**Computed band gap and formation energy for a set of crystals of space group P2_1/c**

For 12 crystals of space group P2_1/c, the band gap and formation energy listed here were calculated with r2SCAN+D3(BJ), using VASP. As for the mean atomic mass, it follows from the formula and involves no calculation.

```
crystal       mean atomic mass (u)  band gap (eV)  formation energy (eV/atom)
H8SeC9                       10.84           2.70                     -0.0454
H8C9O                         7.34           2.96                     -0.1463
C5F4                         15.12           3.24                     -0.8202
ZrSe2                        83.06           0.62                     -1.4924
H8C9S                         8.23           2.86                     -0.0827
Se3Cl2                       61.56           1.83                     -0.2527
ZnH10C10I4N2                 27.08           1.37                     -0.2424
S3Cl2                        33.42           1.98                     -0.1866
VF4                          25.39           1.11                     -3.0827
H3C4S                        10.39           2.70                      0.0069
Te3Cl2                       90.74           1.54                     -0.4028
C5Cl4                        22.43           2.33                     -0.0857
```

In general, a larger band gap goes with a lower mean atomic mass, though not in every case. Against this tendency, Se3Cl2 has a larger band gap than VF4 (1.83 eV against 1.11 eV) but a higher mean atomic mass (61.56 u against 25.39 u). Among the 7 crystals that contain carbon, the mean band gap is 2.59 eV, compared with 1.42 eV for the remaining ones. Going down the group in the series S3Cl2 1.98 eV, Se3Cl2 1.83 eV, Te3Cl2 1.54 eV, the band gap decreases throughout.